For 7 crystals of space group Pm-3m, the formation energy and lattice parameter a were calculated with rMS-RPBEl using VASP 6.6.1, and the values are given below.

| crystal | formation energy (eV/atom) | a (Å) |
|---|---|---|
| Y3InN | −1.0227 | 4.83 |
| Sr3ZnO | −0.9848 | 5.25 |
| Sc3InN | −1.0925 | 4.49 |
| NbCo2Ag | 0.1567 | 6.04 |
| Ba3ZnO | −0.9519 | 5.51 |
| CaPb3F8 | −2.5301 | 5.91 |
| InNi3N | −0.0176 | 3.85 |

The lattice parameter a ranges from 3.85 Å for InNi3N to 6.04 Å for NbCo2Ag. In this set, the lattice parameter a and the formation energy appear to be unrelated.